This data set lists the lattice parameter b, lattice parameter a and formation energy of 6 crystals of space group Pnnm that contain tin, all calculated with PBEsol in VASP 6.6.1.

| crystal | b (Å) | a (Å) | formation energy (eV/atom) |
|---|---|---|---|
| CuAuSn2 | 7.279 | 5.2268 | -0.1437 |
| CuPdSn2 | 7.049 | 5.2606 | -0.3210 |
| CoPdSn2 | 6.922 | 5.3438 | -0.2817 |
| CoNiSn2 | 6.771 | 5.0928 | -0.1991 |
| CuAgSn2 | 7.254 | 5.2511 | -0.0111 |
| SiSn | 7.258 | 6.9543 | 0.1149 |

Comparing the lattice parameter a with the lattice parameter b across the table, no clear pattern appears. The lattice parameter a ranges from 5.0928 Å for CoNiSn2 to 6.9543 Å for SiSn.